The table below gives calculated maximum zone-centre phonon frequency without LO shift, mean nearest-neighbour distance and density for 8 crystals that contain aluminium, obtained with MEAM as implemented in LAMMPS. Unlike the other columns, the mean atomic mass comes straight from the composition and involves no calculation of the crystal.

| crystal | max. phonon at Γ, no LO shift (cm⁻¹) | mean nearest-neighbour distance (Å) | density (g/cm³) | mean atomic mass (u) |
|---|---|---|---|---|
| Al2Pt (antifluorite) | 400.3 | 2.58 | 7.82 | 83 |
| Al3Fe4 (I4/mmm) | 357.9 | 2.48 | 5.76 | 43 |
| Al2CoNi (P2_1) | 448.4 | 2.39 | 5.72 | 43 |
| AlFe (CsCl type) | 235.4 | 2.53 | 5.53 | 41 |
| Al2Ni (P-3m1) | 314.1 | 2.53 | 4.43 | 38 |
| TiAl (WC type) | 434.4 | 2.83 | 3.71 | 37 |
| Al7Ni (I4/mmm) | 389.1 | 2.72 | 3.39 | 31 |
| MgAl2 (cubic Laves) | 413.0 | 2.88 | 2.28 | 26 |

At 448.4 cm⁻¹, the maximum zone-centre phonon frequency without LO shift of Al2CoNi is the highest in the table, whereas that of AlFe, at 235.4 cm⁻¹, is the lowest. Sorting by maximum zone-centre phonon frequency without LO shift does not bring the values of mean nearest-neighbour distance into any recognisable order.